**Computed lattice parameter b, formation energy, mean nearest-neighbour distance and lattice parameter c for crystals of space group I2_12_12_1**

This table holds calculated lattice parameter b, formation energy, mean nearest-neighbour distance and lattice parameter c for 11 crystals of space group I2_12_12_1, obtained with PET-OMat-S+D3(BJ) in UPET.

| crystal | b (Å) | formation energy (eV/atom) | mean nearest-neighbour distance (Å) | c (Å) |
|---|---|---|---|---|
| AlGaBiSb | 6.26 | 0.0443 | 2.690 | 12.4934 |
| InAgTeS | 6.31 | −0.3207 | 2.591 | 11.9759 |
| MgGeSbAs | 6.26 | −0.0818 | 2.552 | 11.6101 |
| ScAgTeS | 6.32 | −0.8582 | 2.546 | 11.9345 |
| InAgSeS | 6.07 | −0.4213 | 2.529 | 11.5476 |
| GaAgTeS | 6.26 | −0.3602 | 2.456 | 11.1760 |
| ZnCdSeS | 5.73 | −0.6736 | 2.427 | 11.6291 |
| CdAsP | 7.32 | −0.0118 | 2.422 | 8.2668 |
| MgZnSeS | 5.67 | −1.0464 | 2.401 | 11.2390 |
| GaAgSeS | 5.96 | −0.4841 | 2.388 | 10.6823 |
| AlAgSeS | 5.92 | −0.6878 | 2.362 | 10.5915 |

The smallest lattice parameter c in the table belonged to CdAsP (8.2668 Å), the largest to AlGaBiSb (12.4934 Å). Crystals with a larger mean nearest-neighbour distance mostly had a larger lattice parameter c as well.

This did not hold for InAgSeS and ZnCdSeS. InAgSeS had a larger mean nearest-neighbour distance (2.529 Å, against 2.427 Å for ZnCdSeS), and yet its lattice parameter c was smaller: 11.5476 Å against 11.6291 Å. A further exception appeared when CdAsP was compared with GaAgSeS. Despite the larger mean nearest-neighbour distance of CdAsP (2.422 Å, against 2.388 Å for GaAgSeS), the lattice parameter c of CdAsP came out smaller: 8.2668 Å for CdAsP and 10.6823 Å for GaAgSeS. ZnCdSeS and CdAsP had nearly the same mean nearest-neighbour distance, 2.427 Å and 2.422 Å, but clearly different lattice parameter c: 11.6291 Å against 8.2668 Å.